### Results for films that contain silicon: minimum direct gap and ionisation energy

Scope: 12 films that contain silicon. Quantities: minimum direct gap and ionisation energy. Method: r2SCAN+rVV10, run in VASP 6.6.1. Structures: relaxed in advance with PBEsol, not with the method used for these values.

| crystal | crystal structure | film | minimum direct gap (eV) | ionisation energy (eV) |
|---|---|---|---|---|
| SiO2(100) | rutile | 6.3 Å | 5.46 | 9.17 |
| HfSiO4(110) | I4_1/amd | 11.6 Å | 5.12 | 8.29 |
| SnSiO4(100) | P-42_1m | 6.7 Å | 2.43 | 8.11 |
| SiGeO4(010) | Cmmm | 9.2 Å | 2.60 | 7.89 |
| Si7Se2O12(0001) | – | 13 Å, Se at the surface | 2.90 | 6.78 |
| SiSn(100) | Ama2 | 4.2 Å, H-capped | 2.12 | 5.17 |
| MoSi3C4(11-20) | P3m1 | 6.2 Å | 0.22 | 5.06 |
| SiGe(110) | zinc blende | 5.9 Å, H-capped | 1.75 | 4.85 |
| Si6SnC(11-20) | R3m | 3.7 Å | 0.61 | 4.82 |
| Si2GeSn(11-20) | R3m | 8.2 Å, H-capped | 1.40 | 4.72 |
| CaMgSi(010) | – | 9 Å, Mg at the surface | 0.55 | 3.43 |
| Sr2Ca2SiGe(100) | Pmn2_1 | 9.8 Å | 0.43 | 3.00 |

The minimum direct gap ranges from 0.22 eV for MoSi3C4(11-20) to 5.46 eV for SiO2(100). Sorting by minimum direct gap shows a tendency: a larger minimum direct gap is usually paired with a higher ionisation energy.

One exception is Si2GeSn(11-20) against MoSi3C4(11-20): Si2GeSn(11-20) has the larger minimum direct gap (1.40 eV against 0.22 eV), yet its ionisation energy is lower (4.72 eV against 5.06 eV). Si7Se2O12(0001) also runs against the tendency. Its minimum direct gap is larger than that of SnSiO4(100) (2.90 eV against 2.43 eV), yet its ionisation energy is lower than that of SnSiO4(100) (6.78 eV against 8.11 eV). Mean minimum direct gap: 3.70 eV for the 5 crystals that contain oxygen, 1.01 eV for the rest.